On the ionisation energy, surface energy and band gap of films with (110) faces

The table lists the ionisation energy, surface energy and band gap of 7 films with (110) faces, calculated with PBE in ABINIT.

| crystal | crystal structure | film | ionisation energy (eV) | surface energy (J/m²) | band gap (eV) |
|---|---|---|---|---|---|
| GaP(110) | zinc blende | 9.7 Å | 5.332 | 0.8 | 1.05 |
| PbS(110) | rock salt | 8.5 Å | 4.660 | 0.2 | 1.40 |
| TiSnS4(110) | Imma | 5.1 Å | 6.058 | 0.2 | 0.86 |
| Ba2Te3(110) | I4_1md | 4.7 Å | 4.262 | 0.2 | 1.22 |
| ZrSiO4(110) | F-43m | 11.7 Å | 5.531 | 1.4 | 0.98 |
| CdO(110) | zinc blende | 9.1 Å | 5.679 | 0.7 | 0.55 |
| InP(110) | zinc blende | 6.3 Å | 5.227 | 0.6 | 0.75 |

A higher ionisation energy tended to go with a smaller band gap. This did not hold for ZrSiO4(110) and InP(110). ZrSiO4(110) had a higher ionisation energy (5.531 eV, against 5.227 eV for InP(110)), and yet its band gap was larger: 0.98 eV against 0.75 eV. The lowest ionisation energy in the table belonged to Ba2Te3(110) (4.262 eV), the highest to TiSnS4(110) (6.058 eV).